The table lists minimum direct gaps for 13 crystals that contain cadmium, calculated with HSEsol in the unnamed plane-wave code. All crystal structures had first been relaxed with r2SCAN. Mean atomic masses are fixed by the formulas and need no calculation.

| crystal | minimum direct gap (eV) | mean atomic mass (u) |
|---|---|---|
| In4CdSb4S (R3m) | 0.16 | 109.1 |
| CdGeAs2 (I-42d) | 0.37 | 83.7 |
| Cd3TeS2 (P3m1) | 0.63 | 88.2 |
| CdO (P4_2/mnm) | 1.02 | 64.2 |
| Cd3SeS2 (P-3m1) | 1.28 | 80.1 |
| Cd2SeS (I-42d) | 1.61 | 84.0 |
| MgCdO2 (P3m1) | 2.15 | 42.2 |
| Mg2Zn2CdTe5 (Imm2) | 2.20 | 93.0 |
| Mg2Zn2CdSe5 (Imm2) | 2.32 | 68.7 |
| Mg2Zn2CdO5 (Imm2) | 2.36 | 37.2 |
| CdSn2O3 (C2/m) | 2.43 | 66.3 |
| Mg3Zn2CdO6 (P31m) | 2.88 | 34.3 |
| Mg2Zn2CdS5 (Imm2) | 3.10 | 45.2 |

Crystals with a higher mean atomic mass mostly have a smaller minimum direct gap. Against this tendency, the mean atomic mass of Mg2Zn2CdTe5 exceeds that of CdO (93.0 u against 64.2 u), while its minimum direct gap is larger: 2.20 eV against 1.02 eV. In the series Mg2Zn2CdO5 2.36 eV, Mg2Zn2CdS5 3.10 eV, Mg2Zn2CdSe5 2.32 eV, Mg2Zn2CdTe5 2.20 eV, one element moves down its group, but the minimum direct gap neither rises nor falls all the way. The 6 entries that contain magnesium average 2.50 eV in minimum direct gap, against 1.07 eV for all other entries. The minimum direct gap is largest for Mg2Zn2CdS5, at 3.10 eV, and smallest for In4CdSb4S, at 0.16 eV.

These calculations do not show whether all of these crystals can be made. Some exist only on paper.